We report the formation energy, band gap and bulk modulus of 8 crystals that contain gallium, calculated at the PBE level with the unnamed code.

```
crystal      structure  formation energy (eV/atom)  band gap (eV)  bulk modulus (GPa)
ScAlGaN3          C2/c                     -0.9486          1.996               208.6
Ga5In3N8          P3m1                     -0.1613          0.313               146.4
Ga2SiGeO7           Cm                     -1.9687          2.506               133.0
Y2AlGaN4          P3m1                     -0.9888          1.175               124.5
Al2Ga2AsP3         R3m                     -0.5014          1.254                75.8
Al2Ga3SbAs4        R3m                     -0.3380          0.000                59.1
AlGaInAs3         Imm2                     -0.3412          0.282                58.2
GaIn2Sb2As          Cm                     -0.1676          0.000                42.8
```

At the two ends of the bulk modulus range sit ScAlGaN3, with 208.6 GPa, and GaIn2Sb2As, with 42.8 GPa. Crystals with a higher bulk modulus tend to have a larger band gap as well.

For Ga5In3N8 and Al2Ga2AsP3 the pattern is reversed: Ga5In3N8 leads in bulk modulus (146.4 GPa against 75.8 GPa), yet its band gap is smaller (0.313 eV against 1.254 eV). The mean bulk modulus comes to 59.0 GPa across the 4 crystals that contain arsenic, and to 153.1 GPa across the others.